The table listed the surface energy and mean nearest-neighbour distance of 14 films that contain lanthanum, calculated with PET-OMAD-S in UPET 0.3.1.

| crystal | crystal structure | film | surface energy (J/m²) | mean nearest-neighbour distance (Å) |
|---|---|---|---|---|
| La2SnS5(100) | Pbam | 11.9 Å | 0.24 | 2.65 |
| LaYO3(11-20) | P-3m1 | 5.7 Å | 1.13 | 2.23 |
| LaAgSb2(100) | P4/nmm | 6.6 Å | 0.82 | 2.94 |
| LaIn3(111) | Cu3Au type | 10.8 Å | 0.64 | 3.25 |
| LaC2(001) | I4/mmm | 6.5 Å | 0.73 | 1.70 |
| LaZnPO(101) | P4/nmm | 3.6 Å | 0.56 | 2.31 |
| LaTaO4(010) | Cmc2_1 | 7.5 Å | 0.45 | 2.02 |
| LaHg2(11-20) | P6/mmm | 7.5 Å | 0.84 | 3.07 |
| LaRhGe3(100) | I4mm | 6.7 Å | 0.96 | 2.56 |
| LaPd2Sb2(100) | P4/nmm | 4.7 Å | 0.67 | 2.69 |
| LaMg3(110) | Fm-3m | 5.3 Å | 0.67 | 3.15 |
| La2Bi(100) | I4/mmm | 6.9 Å | 0.61 | 3.32 |
| LaSi(010) | Pnma | 5.9 Å | 0.87 | 2.75 |
| LaSn2(100) | Cmmm | 6.8 Å | 0.70 | 3.20 |

The largest mean nearest-neighbour distance was calculated for La2Bi(100), at 3.32 Å, and the smallest mean nearest-neighbour distance for LaC2(001), at 1.70 Å. No clear relation between the surface energy and the mean nearest-neighbour distance appeared in this table.